### Table of volume per atom and density for crystals with the rock-salt structure

Below are 10 crystals with the rock-salt structure. We calculated their volume per atom and density with r2SCAN, using GPAW.

| crystal | volume per atom (Å³) | density (g/cm³) |
|---|---|---|
| AlCl | 28.18 | 1.8 |
| KCl | 31.15 | 2.0 |
| MgS | 17.61 | 2.7 |
| KBr | 35.94 | 2.7 |
| KI | 44.09 | 3.1 |
| CaO | 13.89 | 3.4 |
| NaI | 33.90 | 3.7 |
| BaCu | 36.08 | 4.6 |
| FeO | 9.78 | 6.1 |
| InPd | 20.03 | 9.2 |

Knowing the density of a crystal in this table does not help you guess its volume per atom. To get the density, divide the mean atomic mass by the volume per atom. Use u and Å³, then multiply by 1.6605. The result is in g/cm³.

KI has the largest volume per atom in the table, with 44.09 Å³. FeO has the smallest volume per atom, with 9.78 Å³. Of the crystals listed, 3 contain potassium. Their volume per atom averages 37.06 Å³, against 22.78 Å³ for the others. Down one group, with all else fixed: KCl 31.15 Å³, KBr 35.94 Å³, KI 44.09 Å³. The volume per atom increases at each step.